Maximum atomic spin moment and density of states near the Fermi level of point defects in crystals that contain nickel

Here we consider 13 point defects in crystals that contain nickel and report their maximum atomic spin moment and density of states near the Fermi level, which were calculated at the PBE level with CP2K.

\begin{tabular}{lrrrr}
\hline
crystal & crystal structure & defect & max. spin moment of an atom (μB) & DOS within 0.4 eV of the Fermi level (states/eV per atom) \\
\hline
Al4NiIr2Ru & R-3m & 25\% Fe & 3.26 & 0.5 \\
NiMoSi & half-Heusler & 25\% Co & 1.11 & 1.0 \\
FeNiSb2S2 & Pm & Fe vacancy, cell of 23 atoms & 0.00 & 0.5 \\
LaNiIrAs2 & P4/nmm & Co-doped, cell of 30 atoms & 1.12 & 0.6 \\
FeNiB2 & Pmc2\_1 & 25\% S & 1.80 & 0.6 \\
AlNi & R-3m & 25\% Co & 0.00 & 0.7 \\
LiNiO2 & I4\_1/amd & 25\% Ge & 1.54 & 0.3 \\
Al2Ni3Pt3 & Pmmm & 25\% Fe, +2.4\% biaxial strain in the (001) plane & 3.19 & 0.7 \\
Ni3W4 & Fmm2 & 6.25\% Mn & 2.76 & 0.9 \\
YNi2B2C & I4/mmm & 25\% Mn & 2.10 & 0.4 \\
FeNiPt & P3m1 & 25\% Co, −1\% biaxial strain in the (0001) plane & 3.03 & 0.9 \\
NiS & NiAs type & 16.7\% Cr & 0.00 & 1.0 \\
Ti4Al11Ni & P4mm & 9.09\% Si & 0.10 & 0.5 \\
\hline
\end{tabular}

With maximum atomic spin moments of 1.11 μB and 1.12 μB, NiMoSi with 25% Co and Co-doped LaNiIrAs2 are almost alike in this respect, but their densities of states near the Fermi level, 1.0 states/eV per atom and 0.6 states/eV per atom, are clearly apart. There is no evident connection here between the maximum atomic spin moment and the density of states near the Fermi level.